### Lattice parameter c, basal-plane product of resistivity and mean free path and Drude plasma energy in a set of crystals of the CdI2 type

The table lists the lattice parameter c, basal-plane product of resistivity and mean free path and Drude plasma energy of 9 crystals of the CdI2 type. All values were calculated with PBE+D3(BJ) in GPAW 26.7.0.

```
crystal	c (Å)	basal-plane product of resistivity and mean free path (×10⁻¹⁶ Ω m²)	Drude plasma energy (eV)
HfTe2	6.54	25.28	2.9
ZrTe2	6.52	21.94	3.2
TiTe2	6.35	16.04	3.5
TaSe2	6.14	11.24	4.6
TiSe2	5.85	25.28	2.8
TaS2	5.77	9.69	4.8
NbS2	5.73	10.19	4.6
NiTe2	5.09	12.31	5.4
PtSe2	4.81	25.93	3.0
```

Among these crystals, the Drude plasma energy is highest for NiTe2 (5.4 eV). It is lowest for TiSe2 (2.8 eV). The table shows a tendency. The basal-plane product of resistivity and mean free path mostly falls as the Drude plasma energy grows. NiTe2 and NbS2 form an exception. NiTe2 has the higher Drude plasma energy of the two, with 5.4 eV against 4.6 eV. Its basal-plane product of resistivity and mean free path, however, is larger, with 12.31 ×10⁻¹⁶ Ω m² against 10.19 ×10⁻¹⁶ Ω m². Take TiTe2 3.5 eV, ZrTe2 3.2 eV, HfTe2 2.9 eV. These crystals differ in one element only, which moves down its group. The Drude plasma energy falls every time.